The table below lists the Fermi velocity and volume per atom of 9 crystals that contain oxygen, as calculated with r2SCAN+rVV10 in VASP 6.6.1.

| crystal | structure | mean Fermi velocity (×10⁵ m/s) | volume per atom (Å³) |
|---|---|---|---|
| Cu2O | antifluorite | 1.10 | 10.917 |
| GaAgO2 | P4/mmm | 1.51 | 12.606 |
| IrTeO | P3m1 | 2.51 | 16.875 |
| TaO2 | R-3m | 2.81 | 12.111 |
| NbO2 | R-3m | 2.90 | 11.503 |
| SrFeO2 | P4/mmm | 3.08 | 13.453 |
| TlAuO2 | R-3m | 3.32 | 14.325 |
| CO2 | fluorite | 4.15 | 7.336 |
| GaCuO2 | P4mm | 5.58 | 12.024 |

- The highest Fermi velocity in this set belongs to GaCuO2 (5.58 ×10⁵ m/s), and the lowest Fermi velocity belongs to Cu2O (1.10 ×10⁵ m/s).
- No clear connection between the volume per atom and the Fermi velocity can be seen in these results.
- The comparison of TaO2 with GaCuO2 shows that nearly equal volume per atom (12.111 Å³ against 12.024 Å³) can come with a clearly different Fermi velocity (2.81 ×10⁵ m/s against 5.58 ×10⁵ m/s).